# Computed bulk modulus, maximum zone-centre phonon frequency without LO shift and density of states near the Fermi level of crystals that contain lead

This table collects calculated values of bulk modulus, maximum zone-centre phonon frequency without LO shift and density of states near the Fermi level for 12 crystals that contain lead. The calculations used PBEsol as implemented in the unnamed code. The mean atomic mass is not a result of the calculations. It follows directly from the formula.

\begin{tabular}{lrrrr}
\hline
crystal & bulk modulus (GPa) & mean atomic mass (u) & max. phonon at Γ, no LO shift (cm⁻¹) & DOS within 0.2 eV of the Fermi level (states/eV per atom) \\
\hline
Ba3LaPb2 (Immm) & 24.5 & 160.9 & 95.47 & 1.000 \\
RuPbO3 (cubic perovskite) & 189.6 & 71.3 & 552.92 & 0.644 \\
ZrHf2MoPb2 (Immm) & 108.9 & 159.8 & 226.38 & 0.515 \\
Ca6PbBiN2 (Fm-3m) & 57.4 & 68.5 & 387.69 & 0.461 \\
In3Pb (Cmmm) & 45.1 & 137.9 & 106.67 & 0.424 \\
Ti4HgPbC2 (P-6m2) & 140.4 & 77.9 & 630.20 & 0.407 \\
NbPbO3 (cubic perovskite) & 195.5 & 69.6 & 548.25 & 0.398 \\
NaAuPb (Fmmm) & 41.8 & 142.4 & 163.81 & 0.345 \\
LiPbN (P4\_2/mmc) & 65.7 & 76.0 & 752.31 & 0.240 \\
Ge7Pb (P3m1) & 58.1 & 89.5 & 266.73 & 0.146 \\
SiGePb (C2/m) & 53.6 & 102.6 & 403.34 & 0.140 \\
Ge7Pb (Pmm2) & 58.3 & 89.5 & 273.68 & 0.079 \\
\hline
\end{tabular}

The maximum zone-centre phonon frequency without LO shift and the bulk modulus mostly rise together in this table. SiGePb and ZrHf2MoPb2 form an exception. The maximum zone-centre phonon frequency without LO shift of SiGePb (403.34 cm⁻¹) is higher than that of ZrHf2MoPb2 (226.38 cm⁻¹). Even so, the bulk modulus of SiGePb (53.6 GPa) is lower than that of ZrHf2MoPb2 (108.9 GPa). Among these crystals, NbPbO3 reaches the highest bulk modulus. The crystal with the lowest bulk modulus is Ba3LaPb2.